## Mean nearest-neighbour distance, transverse speed of sound and Young's modulus of crystals of space group Pm

We calculated the mean nearest-neighbour distance, transverse speed of sound and Young's modulus of 11 crystals of space group Pm with PBEsol in VASP 6.6.1, and the results are listed below.

```
crystal	mean nearest-neighbour distance (Å)	transverse speed of sound (km/s)	Young's modulus (GPa)
AlIn3N4	2.02	3.2	169.7
AlGa2InAsP3	2.39	3.2	106.9
GaInAsP	2.43	2.7	92.3
Al2Ga2Sb3P	2.52	2.6	79.2
AlGa2InSb3P	2.54	2.3	70.2
Al2GaInSb3As	2.59	2.3	68.6
Al2In2Sb3As	2.64	2.2	61.2
ZnCd2HgSe3S	2.49	1.7	47.1
BiSbTe2S	2.83	1.6	43.6
ZnCd3Te2SeS	2.56	1.7	41.4
CsSrBr2Cl	3.04	1.4	17.6
```

A higher Young's modulus mostly goes with a higher transverse speed of sound here, although the trend is not strict. BiSbTe2S goes against this: its Young's modulus is higher than that of ZnCd3Te2SeS (43.6 GPa against 41.4 GPa), yet its transverse speed of sound is lower (1.6 km/s against 1.7 km/s). Taking the 6 crystals that contain indium on their own, their transverse speed of sound averages 2.6 km/s. For the remaining crystals the mean is 1.8 km/s.